**Electron affinity, minimum direct gap and ionisation energy of sheets that contain selenium**

We calculated the electron affinity, minimum direct gap and ionisation energy of 6 sheets that contain selenium with RPBE+D3, using GPAW, and list them in the table. All structures had been relaxed with PBE+D3(BJ) before the properties were calculated with a different method.

| crystal | form | electron affinity (eV) | minimum direct gap (eV) | ionisation energy (eV) |
|---|---|---|---|---|
| SnSeS | 2 layers | 5.2 | 1.29 | 6.067 |
| SnSe2 | 4 layers | 5.1 | 0.95 | 5.788 |
| GaInSe2 | 4 layers | 4.1 | 0.98 | 5.014 |
| BiSb3Te4Se2 | single layer | 3.9 | 1.08 | 4.724 |
| Al2SeS | 2 layers | 3.9 | 2.61 | 5.587 |
| Sb2Se3 | 2 layers | 3.8 | 0.97 | 4.680 |

Crystals with a larger electron affinity tend to have a higher ionisation energy as well. One exception is GaInSe2, which has a larger electron affinity than Al2SeS (4.1 eV against 3.9 eV) but a lower ionisation energy (5.014 eV against 5.587 eV).